### Minimum direct gap and effective hole mass of crystals that contain phosphorus

This table covers 13 crystals that contain phosphorus. Its columns give the minimum direct gap and effective hole mass. The numbers come from TASK calculations run in GPAW 26.7.0. Before these calculations, the structures were relaxed. The method used for that step was PBEsol. The mean atomic mass was not computed by the program. It is simply worked out from the formula.

| crystal | mean atomic mass (u) | minimum direct gap (eV) | hole mass (mₑ) |
|---|---|---|---|
| GaIn2P3 (I-4m2) | 65.4 | 1.99 | 0.23 |
| AlGaInP3 (P3m1) | 50.7 | 2.18 | 0.31 |
| Li3P (P6_3/mmc) | 12.9 | 3.20 | 0.75 |
| B3SbP2 (I-4m2) | 36.0 | 0.58 | 0.21 |
| InP (zinc blende) | 72.9 | 1.85 | 0.22 |
| AlInP2 (P3m1) | 50.9 | 2.72 | 0.38 |
| Ga3SbP2 (I-4m2) | 65.5 | 1.33 | 0.19 |
| In3CuP2Te2 (P-4m2) | 90.6 | 0.77 | 0.23 |
| AlP (zinc blende) | 29.0 | 4.79 | 0.38 |
| ZrCoP (half-Heusler) | 60.4 | 2.47 | 1.12 |
| GaP (wurtzite) | 50.3 | 2.35 | 0.32 |
| GaP (zinc blende) | 50.3 | 3.30 | 0.24 |
| BP (zinc blende) | 20.9 | 3.58 | 0.23 |

Let us start with the effective hole mass. ZrCoP has the largest effective hole mass in the table, at 1.12 mₑ. Ga3SbP2 has the smallest, at 0.19 mₑ. The minimum direct gap and the effective hole mass tend to move together. Where the minimum direct gap is larger, the effective hole mass is usually larger too. A few crystals may not follow this. Be careful with this trend. For BP, the minimum direct gap is 3.58 eV and the effective hole mass is 0.23 mₑ. For ZrCoP, the minimum direct gap is 2.47 eV and the effective hole mass is 1.12 mₑ. Here the larger minimum direct gap comes with an effective hole mass that is smaller. InP and In3CuP2Te2 give a further exception. Look first at the minimum direct gap. InP has 1.85 eV, and In3CuP2Te2 has 0.77 eV. Now look at the effective hole mass. InP has 0.22 mₑ, and In3CuP2Te2 has 0.23 mₑ. So the effective hole mass of InP is smaller, even though its minimum direct gap is larger. Consider BP 0.23 mₑ, AlP 0.38 mₑ, GaP (zinc blende) 0.24 mₑ, InP 0.22 mₑ. From one crystal to the next, one element moves down its group. The effective hole mass goes up at some steps and down at others.